### Point defects in crystals that contain indium: maximum shift of a host atom and outward shift of the neighbours

Listed are 12 point defects in crystals that contain indium together with their maximum shift of a host atom and outward shift of the neighbours. The numbers come from calculations with PET-OMAD-S, run in UPET.

```
crystal     crystal structure                                                      defect  max. shift of a host atom (Å)  mean outward shift of neighbours (Å)
Sc2In                P6_3/mmc                 Sc vacancy (11-fold site), cell of 35 atoms                           0.12                                 -0.08
LiInO                  P4/mmm                         In-on-Li antisite, cell of 24 atoms                           0.09                                  0.02
AlGaInSb3                  Cm                         Ga-on-In antisite, cell of 36 atoms                           0.14                                 -0.13
MgIn7                   Fm-3m         Mg-on-In antisite (next to 12 In), cell of 32 atoms                           0.03                                 -0.03
InNi2CuSb                P3m1                         In-on-Sb antisite, cell of 30 atoms                           0.06                                  0.02
In6SbAs2P3              P-4m2                         Sb-on-As antisite, cell of 24 atoms                           0.12                                  0.12
Al3InC3                 P-6m2                         Al-on-In antisite, cell of 28 atoms                           0.19                                 -0.19
In4SbAsP2                Pmm2  As-on-In antisite (next to 2 P and 2 Sb), cell of 32 atoms                           0.13                                 -0.05
Ga3In4AsP6                 Cm            P-on-In antisite (site 3 of 4), cell of 28 atoms                           0.30                                 -0.20
In5CuSe8                F-43m                  In vacancy (4-fold site), cell of 27 atoms                           0.22                                 -0.14
AlInAsP                   R3m                          P-on-In antisite, cell of 28 atoms                           0.19                                 -0.10
YSc2InN4                 P2/m                          Y-on-In antisite, cell of 32 atoms                           0.03                                  0.00
```

The maximum shift of a host atom mostly runs against the outward shift of the neighbours. Crystals whose outward shift of the neighbours is larger generally show a smaller maximum shift of a host atom. Compare the Sb-on-As antisite in In6SbAs2P3 with the Mg-on-In antisite in MgIn7. The outward shift of the neighbours is 0.12 Å for the Sb-on-As antisite in In6SbAs2P3 and -0.03 Å for the Mg-on-In antisite in MgIn7, so the Sb-on-As antisite in In6SbAs2P3 has the larger outward shift of the neighbours. Even so, its maximum shift of a host atom is larger: 0.12 Å against 0.03 Å.